The 13 point defects in crystals that contain oxygen in the following table were each treated with PBE in CP2K, and the table shows the calculated defect formation energy and gap between filled and empty levels.

```
crystal    crystal structure                                             defect  defect formation energy (eV)  gap between filled and empty levels (eV)
LuYO3                    R32          O vacancy (site 1 of 2), cell of 29 atoms                         6.608                                       1.3
Ta2O5                   Pbam          O vacancy (site 2 of 3), cell of 27 atoms                         6.174                                       0.9
ZrTi3O8                   Pm          O vacancy (site 7 of 8), cell of 23 atoms                         5.782                                       0.5
BaZrO3      cubic perovskite                Zr-on-Ba antisite, cell of 40 atoms                         4.043                                       0.0
Na2FeO4                 Cmcm         Na vacancy (6-fold site), cell of 27 atoms                         3.641                                       0.0
Mg2ZnO3                 Immm                  Li interstitial, cell of 31 atoms                         3.260                                       0.0
LuBi2ClO4             P4/mmm                       Cl vacancy, cell of 31 atoms                         3.100                                       0.0
MgCr2O4             I4_1/amd                Cr-on-Mg antisite, cell of 28 atoms                         2.760                                       0.1
InAgO2                  R-3m                   H interstitial, cell of 29 atoms                         0.298                                       0.0
In2CdO4               spinel                In-on-Cd antisite, cell of 28 atoms                        -0.353                                       0.0
ZrTiPb2O6               P4mm                Ti-on-Pb antisite, cell of 30 atoms                        -1.156                                       0.3
AlGa3O6                   R3  Al-on-Ga antisite (site 3 of 3), cell of 40 atoms                        -2.905                                       3.0
Mg2ZnCdO4             P4/mmm                Mg-on-Cd antisite, cell of 32 atoms                        -4.263                                       0.4
```

Of the crystals in the table, the O vacancy in LuYO3 has the highest defect formation energy (6.608 eV) and the Mg-on-Cd antisite in Mg2ZnCdO4 the lowest defect formation energy (-4.263 eV). Knowing the gap between filled and empty levels of a crystal in this table tells us little about its defect formation energy.

All defects are neutral, and their energies refer to atoms exchanged with the pure elements.